**Computed formation energy, bulk modulus and shear modulus for a set of crystals of space group Cm**

For 14 crystals of space group Cm, the formation energy, bulk modulus and shear modulus were calculated with SevenNet-0 in SevenNet 0.13.0 and are given in the table. The mean atomic mass is not a calculated result. It follows from the formula.

| crystal | formation energy (eV/atom) | mean atomic mass (u) | bulk modulus (GPa) | shear modulus (GPa) |
|---|---|---|---|---|
| Zr2Sn2Te3SeS4 | -0.81 | 84 | 24.29 | 9 |
| Ge11Sn | 0.01 | 76 | 41.61 | 10 |
| CoNi2IrSi8 | -0.43 | 49 | 159.52 | 12 |
| Mg4TeSe3 | -1.15 | 58 | 40.66 | 15 |
| Hf2Sn2SeS7 | -0.96 | 75 | 34.53 | 17 |
| Ga7As2P3N2 | -0.24 | 54 | 66.54 | 26 |
| Nb3SbO10 | -2.19 | 40 | 89.84 | 28 |
| Zn3CdO4 | -1.34 | 47 | 121.57 | 32 |
| Zn4CdO5 | -1.37 | 45 | 122.12 | 33 |
| HfIn2GeO7 | -2.13 | 54 | 111.28 | 37 |
| TaAgPt3 | -0.43 | 175 | 210.30 | 43 |
| MgGeO3 | -1.97 | 29 | 93.36 | 45 |
| Al2Ga2SiO8 | -2.49 | 27 | 167.39 | 84 |
| Sc3GaInN5 | -1.14 | 39 | 195.75 | 100 |

- The highest shear modulus in the table belongs to Sc3GaInN5 (100 GPa), the lowest to Zr2Sn2Te3SeS4 (9 GPa).
- The tendency is clear but not strict: a higher bulk modulus usually means a higher shear modulus.
- CoNi2IrSi8 goes against this: its bulk modulus is higher than that of Nb3SbO10 (159.52 GPa against 89.84 GPa), yet its shear modulus is lower (12 GPa against 28 GPa).
- Likewise, Zn4CdO5 and MgGeO3 do not follow the trend. Of the two, Zn4CdO5 has the higher bulk modulus (122.12 GPa against 93.36 GPa), while its shear modulus, 33 GPa, is lower than the 45 GPa of MgGeO3.
- For the 3 crystals that contain gallium, the mean shear modulus is 70 GPa, against 26 GPa for the others.